Computed density and band gap for crystals that contain oxygen

Here are density and band gap of 12 crystals that contain oxygen. Every number comes from an LDA calculation in VASP.

```json
[
  {"crystal": "Hf3WO8", "structure": "P-4m2", "density (g/cm³)": 11.485, "band gap (eV)": 0.0},
  {"crystal": "PdRh2O4", "structure": "spinel", "density (g/cm³)": 7.902, "band gap (eV)": 0.0},
  {"crystal": "In2CO", "structure": "P-6m2", "density (g/cm³)": 7.158, "band gap (eV)": 0.0},
  {"crystal": "CsLuNiO3", "structure": "Imm2", "density (g/cm³)": 8.300, "band gap (eV)": 0.0},
  {"crystal": "Ba2TaFeO6", "structure": "P4/mmm", "density (g/cm³)": 7.947, "band gap (eV)": 0.0},
  {"crystal": "BaNaTi2O6", "structure": "P4/mmm", "density (g/cm³)": 4.970, "band gap (eV)": 0.0},
  {"crystal": "Ca2TaSbO6", "structure": "I4/m", "density (g/cm³)": 6.047, "band gap (eV)": 1.4},
  {"crystal": "Ba2SrCaSn4O12", "structure": "I4/mmm", "density (g/cm³)": 6.692, "band gap (eV)": 1.5},
  {"crystal": "Rb2KTaNb2O9", "structure": "P3m1", "density (g/cm³)": 6.274, "band gap (eV)": 1.9},
  {"crystal": "KScTi2O6", "structure": "Pmm2", "density (g/cm³)": 3.861, "band gap (eV)": 2.9},
  {"crystal": "HfSi2GeN4O2", "structure": "P1", "density (g/cm³)": 4.798, "band gap (eV)": 3.5},
  {"crystal": "HfO2", "structure": "P3_121", "density (g/cm³)": 4.894, "band gap (eV)": 4.3}
]
```

Sorting by band gap roughly reverses the order by density, with a larger band gap usually meaning a lower density. Compare Ba2SrCaSn4O12 with BaNaTi2O6: band gap 1.5 eV against 0.0 eV, so Ba2SrCaSn4O12 has the larger band gap. Its density, 6.692 g/cm³, is still higher than the 4.970 g/cm³ of BaNaTi2O6. A further exception is HfO2 against KScTi2O6. HfO2 has 4.3 eV for band gap and KScTi2O6 has 2.9 eV, so HfO2 has the larger band gap, while the density of HfO2 (4.894 g/cm³) is higher than that of KScTi2O6 (3.861 g/cm³).